Computed ionisation energy and electron affinity of sheets that contain molybdenum

The table lists ionisation energy and electron affinity for 9 sheets that contain molybdenum. All values were calculated with PBEsol in VASP.

| crystal | ionisation energy (eV) | electron affinity (eV) |
|---|---|---|
| V2MoSiO10 | 8.3 | 6.34 |
| ZnMoTeO6 | 7.9 | 4.83 |
| W2MoSe2S4 | 5.6 | 3.79 |
| Mo3Te2Se4 | 5.1 | 3.73 |
| WMo2Te2S4 | 5.2 | 3.72 |
| WMoTeSe3 | 5.1 | 3.64 |
| W2MoTe6 | 4.8 | 3.63 |
| WMoTe2Se2 | 5.0 | 3.63 |
| W3MoTe8 | 4.8 | 3.61 |

The ionisation energy and the electron affinity tend to rise together in this table. The tendency fails for WMo2Te2S4 and Mo3Te2Se4. The ionisation energy is 5.2 eV for WMo2Te2S4 and 5.1 eV for Mo3Te2Se4. The electron affinity is 3.72 eV for WMo2Te2S4 and 3.73 eV for Mo3Te2Se4, so that of WMo2Te2S4 is smaller.